**Values of net spin moments per atom in a set of crystals that contain boron**

For 11 crystals that contain boron, the net spin moments per atom were calculated with r2SCAN using VASP, and the results are collected below. The structures had been relaxed with PBE+U before these calculations. The listed mean atomic mass derives from composition alone, not from the calculations.

```
crystal     structure  mean atomic mass (u)  net moment per atom (μB)
MnCoBO4        P2_1/c                    27                      0.00
Mn3B2O6          Pnnm                    26                      0.00
FeBF5            P4/n                    23                      0.00
MgVB3O7          Cmme                    18                      0.00
CdCo2B2O7         R3c                    30                      0.06
MnCo2B2O6        Pnnm                    26                      0.09
RbMnB3F12          Cm                    24                      0.29
Li4MnB2O6        Pnnm                    15                      0.38
Cr2CdB2O7      Pmn2_1                    29                      0.50
LuMn3B4O12        R32                    29                      0.60
Li2Mn2B2O7     P2_1/m                    20                      0.61
```

Compared across the table, mean atomic mass and net spin moment per atom follow no evident pattern. Grouping the crystals by whether they contain cobalt gives a mean net spin moment per atom of 0.05 μB for the 3 that do and 0.30 μB for the others.